**Table of crystals of four elements: volume per atom and density**

Below, the volume per atom and density of 12 crystals of four elements are shown. These values were obtained from LDA calculations in SIESTA 5.4.2. The column of mean atomic mass comes from the formula, not from the calculations.

```json
[
  {"crystal": "Hf2Ti2VN5 (R3m)", "volume per atom (Å³)": 9.810, "density (g/cm³)": 9.71, "mean atomic mass (u)": 57},
  {"crystal": "Zn3GaInO6 (R3m)", "volume per atom (Å³)": 11.463, "density (g/cm³)": 6.28, "mean atomic mass (u)": 43},
  {"crystal": "Sr2ZrRuO6 (P4/mbm)", "volume per atom (Å³)": 12.342, "density (g/cm³)": 6.24, "mean atomic mass (u)": 46},
  {"crystal": "CoNiMo2Si2 (R-3m)", "volume per atom (Å³)": 14.001, "density (g/cm³)": 7.23, "mean atomic mass (u)": 61},
  {"crystal": "Ba2TaBiO6 (P4/mmm)", "volume per atom (Å³)": 15.371, "density (g/cm³)": 8.22, "mean atomic mass (u)": 76},
  {"crystal": "Ga4InSbP4 (R3m)", "volume per atom (Å³)": 22.470, "density (g/cm³)": 4.72, "mean atomic mass (u)": 64},
  {"crystal": "AlAuTeS (R3m)", "volume per atom (Å³)": 24.477, "density (g/cm³)": 6.51, "mean atomic mass (u)": 96},
  {"crystal": "GaIn2As2P (Imm2)", "volume per atom (Å³)": 25.040, "density (g/cm³)": 5.31, "mean atomic mass (u)": 80},
  {"crystal": "AlIn2SbP2 (I-4m2)", "volume per atom (Å³)": 25.911, "density (g/cm³)": 4.70, "mean atomic mass (u)": 73},
  {"crystal": "In4GeP2Te (I-42m)", "volume per atom (Å³)": 28.086, "density (g/cm³)": 5.33, "mean atomic mass (u)": 90},
  {"crystal": "SnPbTeSe (P4/nmm)", "volume per atom (Å³)": 29.518, "density (g/cm³)": 7.49, "mean atomic mass (u)": 133},
  {"crystal": "AlIn2Sb2As (P3m1)", "volume per atom (Å³)": 29.927, "density (g/cm³)": 5.32, "mean atomic mass (u)": 96}
]
```

At the top of the range in volume per atom stands AlIn2Sb2As, with 29.927 Å³. At the bottom stands Hf2Ti2VN5, with 9.810 Å³. In most cases, a higher mean atomic mass goes with a larger volume per atom. Exceptions may occur. AlAuTeS is an exception. Its mean atomic mass is higher than that of AlIn2SbP2 (96 u against 73 u). Yet its volume per atom, 24.477 Å³, is smaller than that of AlIn2SbP2, 25.911 Å³. The crystals that contain oxygen number 3. A mean volume per atom of 13.059 Å³ is found for them, against 23.249 Å³ for the rest.

Volumes calculated with LDA are usually slightly smaller than measured ones. As a result, densities are slightly too high.